Crystals of space group P2/m that contain chlorine, band gap, formation energy and lattice parameter a

Listed below are band gap, formation energy and lattice parameter a of 11 crystals of space group P2/m that contain chlorine. All values were calculated with PBE+D3(BJ) using VASP 6.6.1.

```json
[
  {"crystal": "CaMgCl4", "band gap (eV)": 5.0, "formation energy (eV/atom)": -2.2425, "a (Å)": 6.173},
  {"crystal": "MgCdCl4", "band gap (eV)": 3.8, "formation energy (eV/atom)": -1.5812, "a (Å)": 6.230},
  {"crystal": "CaMgCd2Cl8", "band gap (eV)": 3.8, "formation energy (eV/atom)": -1.7062, "a (Å)": 6.649},
  {"crystal": "CaCdCl4", "band gap (eV)": 3.8, "formation energy (eV/atom)": -1.8461, "a (Å)": 5.795},
  {"crystal": "ScAgCl4", "band gap (eV)": 1.7, "formation energy (eV/atom)": -1.6144, "a (Å)": 5.793},
  {"crystal": "MnPbI2Cl2", "band gap (eV)": 1.6, "formation energy (eV/atom)": -1.0024, "a (Å)": 6.404},
  {"crystal": "GaCuCl4", "band gap (eV)": 0.7, "formation energy (eV/atom)": -0.8750, "a (Å)": 5.745},
  {"crystal": "Mg3CuCl8", "band gap (eV)": 0.0, "formation energy (eV/atom)": -1.6132, "a (Å)": 5.808},
  {"crystal": "NbAlAs2Cl2", "band gap (eV)": 0.0, "formation energy (eV/atom)": -0.4896, "a (Å)": 6.075},
  {"crystal": "NbAlSb2Cl2", "band gap (eV)": 0.0, "formation energy (eV/atom)": -0.3853, "a (Å)": 6.436},
  {"crystal": "ScTaBi2Cl2", "band gap (eV)": 0.0, "formation energy (eV/atom)": -0.5980, "a (Å)": 6.455}
]
```

The table shows no clear tendency connecting formation energy with lattice parameter a. At the ends of the lattice parameter a range stand GaCuCl4, with 5.745 Å, and CaMgCd2Cl8, with 6.649 Å.

Whether every crystal here can actually be made is not shown by calculations of this kind. Some exist only on paper.